**Net spin moment per atom and density of states near the Fermi level for films that contain vanadium**

For 13 films that contain vanadium, the table shows net spin moment per atom and density of states near the Fermi level. These are results of r2SCAN calculations run in the unnamed code. The structures had been relaxed beforehand with PBEsol.

```
crystal           crystal structure                     film  net moment per atom (μB)  DOS within 0.2 eV of the Fermi level (states/eV per atom)
V2Mn5Fe3B10(100)                  –    7 Å, V at the surface                     0.980                                                       0.39
HfVN2(11-20)                  P-6m2                    3.6 Å                     0.562                                                       0.45
Ta4V2C3(10-10)                    –    8 Å, V at the surface                     0.428                                                       0.50
V2SO3(100)                        –    9 Å, S at the surface                     0.343                                                       0.28
VO2(100)                          –    9 Å, O at the surface                     0.333                                                       0.32
Li4VNiO4F2(100)                   –   9 Å, Ni at the surface                     0.250                                                       0.16
TiVGe4(110)                    F222                    8.5 Å                     0.208                                                       0.46
Hf2V2SeO7(010)                    –  13 Å, Se at the surface                     0.183                                                       0.26
HfVSe4(001)                  P2_1/c                   11.9 Å                     0.169                                                       0.38
TiVO4(100)                  P-42_1m                    4.6 Å                     0.167                                                       0.25
Sr2VO4(001)                  I4/mmm                    6.3 Å                     0.140                                                       0.38
SrCaVO4(001)                      –  13 Å, Ca at the surface                     0.140                                                       0.41
Zr2Ti2VN5(010)                 Imm2                    4.4 Å                     0.130                                                       0.51
```

Of the crystals listed, V2Mn5Fe3B10(100) has the largest net spin moment per atom (0.980 μB). The smallest belongs to Zr2Ti2VN5(010) (0.130 μB). The net spin moment per atom and the density of states near the Fermi level show no obvious connection here.